The following table gives mean nearest-neighbour distance and density of states near the Fermi level for 6 crystals of two elements, as calculated by VASP at the r2SCAN level. Mean atomic mass is derived from the formula, not from the calculations.

```
crystal  structure  mean atomic mass (u)  mean nearest-neighbour distance (Å)  DOS within 0.2 eV of the Fermi level (states/eV per atom)
YPt           Pnma                   142                                2.877                                                       0.57
FePt          R-3m                   125                                2.680                                                       0.77
PtRu3         Imm2                   125                                2.655                                                       1.05
TaAl3       I4/mmm                    65                                2.711                                                       0.13
SiSe2        Fd-3m                    62                                2.279                                                       0.81
Li3Al2        R-3m                    15                                2.720                                                       0.18
```

Among the crystals listed, density of states near the Fermi level is highest for PtRu3 and lowest for TaAl3, with 1.05 states/eV per atom and 0.13 states/eV per atom respectively. The data show a general tendency for mean nearest-neighbour distance to fall as density of states near the Fermi level rises.

YPt departs from the tendency relative to TaAl3: density of states near the Fermi level 0.57 states/eV per atom against 0.13 states/eV per atom, mean nearest-neighbour distance 2.877 Å against 2.711 Å. Its mean nearest-neighbour distance is thus larger although its density of states near the Fermi level is higher. Mean density of states near the Fermi level: 0.80 states/eV per atom for the 3 crystals that contain platinum, 0.37 states/eV per atom for the rest.